# Summary of computed formation energies for crystals that contain carbon

For 14 crystals that contain carbon, the formation energies were calculated with r2SCAN using GPAW. The results are given in the table below. Unlike the other columns, the mean atomic mass was derived from the chemical formula rather than from the calculations.

```
crystal     structure  formation energy (eV/atom)  mean atomic mass (u)
Ta5Nb3C2N2         Pm                     -0.8199                 103.0
Zr2TlC       P6_3/mmc                     -0.8073                  99.7
Hf2AlC           Imm2                     -0.3093                  99.0
Ta3NbC4          Pmmm                     -0.7233                  85.5
MgTaInC         P-6m2                     -0.1961                  83.0
MgHfInC         P-6m2                     -0.4083                  82.4
Nb3W3C5            Cm                     -0.3260                  80.9
TaMoCN            P-6                     -0.5503                  75.7
Hf3V3C4          P3m1                     -0.5862                  73.6
Zr2SeC       P6_3/mmc                     -1.4326                  68.4
Ga4C             R-3m                      0.2576                  58.2
Si3Ge2PbC2       Cmm2                      0.4645                  57.6
Ti2CS        P6_3/mmc                     -1.4602                  35.0
NaCdCO3F        P-6m2                     -1.8431                  30.6
```

Among these crystals, the formation energy reached its maximum of 0.4645 eV/atom for Si3Ge2PbC2 and its minimum of -1.8431 eV/atom for NaCdCO3F. The mean atomic mass and the formation energy did not show any consistent trend with respect to each other in this set.